Computed elastic constant C13, Young's modulus and maximum atomic spin moment across crystals that contain fluorine

Below are 7 crystals that contain fluorine with their elastic constant C13, Young's modulus and maximum atomic spin moment, as calculated in the unnamed code with PBE. The mean atomic mass is not a calculated result. It follows directly from the formula.

```
crystal             C13 (GPa)  Young's modulus (GPa)  max. spin moment of an atom (μB)  mean atomic mass (u)
NiSnPF (P4/mmm)         38.50                     71                               0.7                  56.8
NiPtF6 (R-3)            37.90                     70                               1.6                  46.0
CoSnPF (P4/mmm)         32.26                     74                               1.8                  56.9
Li2MnF6 (P4_2/mnm)      24.10                     69                               2.4                  20.3
MnPtF6 (R-3)            23.20                     49                               3.9                  45.5
Cs4PtIrF12 (P-3m1)       8.70                     17                               0.5                  63.7
Cs4PtRhF12 (P-3m1)       8.31                     17                               0.5                  58.8
```

The highest elastic constant C13 in the table belongs to NiSnPF (38.50 GPa), the lowest elastic constant C13 to Cs4PtRhF12 (8.31 GPa). There is a rough trend that the Young's modulus is higher where the elastic constant C13 is higher. NiSnPF and CoSnPF go the other way. Although the elastic constant C13 of NiSnPF (38.50 GPa) is higher than that of CoSnPF (32.26 GPa), the Young's modulus of NiSnPF (71 GPa) is lower than that of CoSnPF (74 GPa).